The mean nearest-neighbour distance, formation energy and density of 17 crystals of two elements are tabulated below. I obtained them from calculations with revPBE, carried out in SIESTA.

| crystal | structure | mean nearest-neighbour distance (Å) | formation energy (eV/atom) | density (g/cm³) |
|---|---|---|---|---|
| LiAl3 | P6_3/mmc | 2.8495 | −0.08 | 2.21 |
| Na2Zn | I4/mcm | 3.0733 | 0.06 | 2.21 |
| SiO2 | I4_1/amd | 1.7772 | −2.31 | 3.70 |
| Al2Cu | P4/mmm | 2.5381 | 0.01 | 3.88 |
| CaGa2 | P6/mmm | 2.7981 | −0.50 | 4.11 |
| TiO2 | Pbcn | 1.8788 | −2.96 | 4.15 |
| ZnS | rock salt | 2.5894 | −0.49 | 4.66 |
| NiP2 | Pnnm | 2.2335 | −0.34 | 4.68 |
| BeTe | wurtzite | 2.4516 | −0.25 | 4.93 |
| SiSn | NiAs type | 2.8784 | 0.44 | 5.15 |
| AlNi | CsCl type | 2.5202 | −0.66 | 5.77 |
| CrB | I4_1/amd | 1.9751 | −0.53 | 6.19 |
| TcO2 | P2_1/c | 1.9780 | −1.35 | 6.57 |
| MoN | wurtzite | 1.9948 | −0.22 | 7.58 |
| IrS2 | Pnnm | 2.3767 | −0.26 | 8.30 |
| Ni3Cu5 | P2/m | 2.5351 | 0.05 | 8.73 |
| InAu2 | P6_3/mmc | 2.8691 | −0.11 | 13.77 |

No crystal in the table exceeds SiSn in formation energy (0.44 eV/atom), and none falls below TiO2 (−2.96 eV/atom). Formation energy and mean nearest-neighbour distance broadly move together. Most crystals with a higher formation energy also have a larger mean nearest-neighbour distance. I find that MoN and CaGa2 break the tendency. MoN has the higher formation energy (−0.22 eV/atom to −0.50 eV/atom), while its mean nearest-neighbour distance, 1.9948 Å, is smaller than that of CaGa2, 2.7981 Å.